Band gap, volume per atom and formation energy computed for a set of crystals that contain oxygen

Below are the calculated band gap, volume per atom and formation energy of 17 crystals that contain oxygen. The calculations used PBEsol as implemented in GPAW.

```
crystal	band gap (eV)	volume per atom (Å³)	formation energy (eV/atom)
CsAgO (I4/mmm)	1.422	26.33	-0.786
Ag6AsPO8 (P23)	0.000	13.81	-0.792
Na7AgO4 (R-3m)	0.975	20.25	-0.886
Hf2SiO (R-3m)	0.000	15.03	-1.311
Hf3O (P312)	0.000	16.83	-1.415
CaPtO2 (R-3m)	0.000	14.85	-1.426
GeO2 (P1)	3.480	19.66	-1.591
Ba2H3NO6 (P-62m)	2.743	13.05	-1.625
WSiSn2O8 (R3m)	1.719	26.57	-1.806
BiPO4 (P2_1/c)	3.814	12.35	-1.968
RbNaTa4O12 (F-43m)	0.000	15.99	-2.445
Ta2NbVO8 (Cmm2)	0.000	11.36	-2.649
SrCaScReO6 (F-43m)	0.000	12.47	-2.706
BaSiO3 (Amm2)	3.031	13.13	-2.729
HfVO4 (R-3m)	0.000	9.74	-2.739
Lu2TiAlO6 (I4/m)	0.000	10.48	-3.128
ZrHf3O8 (I-42m)	4.327	10.95	-3.525
```

There is a general tendency for a higher formation energy to go with a larger volume per atom. A departure from this pattern is seen for Ag6AsPO8 and WSiSn2O8. Their formation energies are −0.792 eV/atom and −1.806 eV/atom, so Ag6AsPO8 has the higher formation energy, but the volumes per atom are 13.81 Å³ and 26.57 Å³, so the volume per atom of Ag6AsPO8 is smaller. The largest volume per atom in the table belongs to WSiSn2O8 (26.57 Å³), the smallest to HfVO4 (9.74 Å³). Among the 3 crystals that contain silver, the volume per atom averages 20.13 Å³. For the remaining crystals, the average is 14.46 Å³.